I ran TPSS calculations in VASP on 10 crystals of space group P4/mmm, and the table below collects their band gaps. The geometries come from an earlier relaxation with PBEsol. The column for mean atomic mass is derived from each formula, not computed.

| crystal | mean atomic mass (u) | band gap (eV) |
|---|---|---|
| Sr2NbSnO6 | 48.29 | 0.00 |
| ZrNbO4 | 41.35 | 0.00 |
| LaYGa2S6 | 55.96 | 0.00 |
| Sr2TiZnO6 | 38.45 | 0.00 |
| Ag4BrCl3 | 77.22 | 0.22 |
| SrTiAl2O6 | 28.54 | 0.41 |
| K2PdCl4 | 46.63 | 1.69 |
| SrZrAl2O6 | 32.88 | 1.82 |
| Tl2BrCl | 131.03 | 2.09 |
| SrHfAl2O6 | 41.61 | 2.21 |

I see a steady rise of the band gap in the series SrTiAl2O6 0.41 eV, SrZrAl2O6 1.82 eV, SrHfAl2O6 2.21 eV, where one element moves down its group. Sorting by band gap does not bring the mean atomic mass into any recognisable order. The 3 crystals that contain aluminium have a mean band gap of 1.48 eV. The others average 0.57 eV. I cannot tell from these calculations whether all the crystals listed can be made. Some of them exist only on paper.